# A table of crystals that contain silver: Poisson's ratio, elastic constant C12 and shear modulus

The table below lists the Poisson's ratio, elastic constant C12 and shear modulus of 10 crystals that contain silver, all calculated with PBEsol in the unnamed plane-wave code.

\begin{tabular}{lrrrr}
\hline
crystal & structure & Poisson's ratio & C12 (GPa) & shear modulus (GPa) \\
\hline
Sc2CuAgS4 & I-42m & 0.434 & 77 & 10.0 \\
AgPd2Sn & Heusler & 0.426 & 154 & 24.4 \\
InCd2AgSe4 & I-42m & 0.372 & 48 & 14.9 \\
GaAgPtRu & F-43m & 0.394 & 192 & 47.2 \\
Ga2AgAsSe2 & I-4m2 & 0.330 & 31 & 23.8 \\
InAgSe2 & R-3m & 0.383 & 56 & 19.0 \\
GaCd2AgS4 & I-42m & 0.365 & 59 & 19.6 \\
HfAgSn & P-62m & 0.368 & 91 & 33.7 \\
Cs3K2AgSb2 & R-3m & 0.274 & 11 & 8.2 \\
Ni2AgGe & Heusler & 0.474 & 172 & 9.2 \\
\hline
\end{tabular}

Ni2AgGe has the highest Poisson's ratio in the table, 0.474, and Cs3K2AgSb2 the lowest Poisson's ratio, 0.274. On the whole, crystals with a higher Poisson's ratio also have a higher elastic constant C12, though the rule is not strict.

The trend is not without exceptions. The Poisson's ratio of Sc2CuAgS4 is higher than that of GaAgPtRu, 0.434 compared with 0.394, but the elastic constant C12 of Sc2CuAgS4 is lower: 77 GPa against 192 GPa. Another pair that goes against the trend is InCd2AgSe4 and GaCd2AgS4. Although InCd2AgSe4 has a higher Poisson's ratio (0.372, against 0.365 for GaCd2AgS4), its elastic constant C12 is lower: 48 GPa as opposed to 59 GPa.